Listed below are 13 crystals that contain selenium with their volume per atom, density of states near the Fermi level and band gap, as calculated with PBE in CP2K.

| crystal | structure | volume per atom (Å³) | DOS within 0.2 eV of the Fermi level (states/eV per atom) | band gap (eV) |
|---|---|---|---|---|
| Hg2PbSe2S | P-3m1 | 25.27 | 0.174 | 0.00 |
| MgHgTeSe | P4/mmm | 25.82 | 0.285 | 0.00 |
| NaCu4Se3 | P4/mmm | 19.01 | 0.388 | 0.00 |
| GaCuSe2 | P4/mmm | 18.98 | 0.433 | 0.00 |
| TaSbSe5 | I4mm | 48.31 | 0.449 | 0.00 |
| AgAu3Se2 | R-3m | 20.98 | 0.479 | 0.00 |
| ScSbSe3 | Immm | 25.79 | 0.501 | 0.00 |
| InCuSe2 | C2/m | 21.06 | 0.508 | 0.00 |
| InTlSeS | P4/mmm | 25.73 | 0.512 | 0.00 |
| Pd2TeSe | P-6m2 | 20.88 | 0.569 | 0.00 |
| LiNiSe2S2 | P2/m | 18.31 | 0.585 | 0.00 |
| Ta2SeS | P-6m2 | 16.52 | 0.659 | 0.00 |
| Y4Te2Se | R-3m | 29.11 | 0.909 | 0.00 |

The volume per atom of a crystal here gave no useful indication of its density of states near the Fermi level. With a volume per atom of 25.27 Å³, Hg2PbSe2S was close to InTlSeS (25.73 Å³), but its density of states near the Fermi level of 0.174 states/eV per atom differed clearly from the 0.512 states/eV per atom of InTlSeS.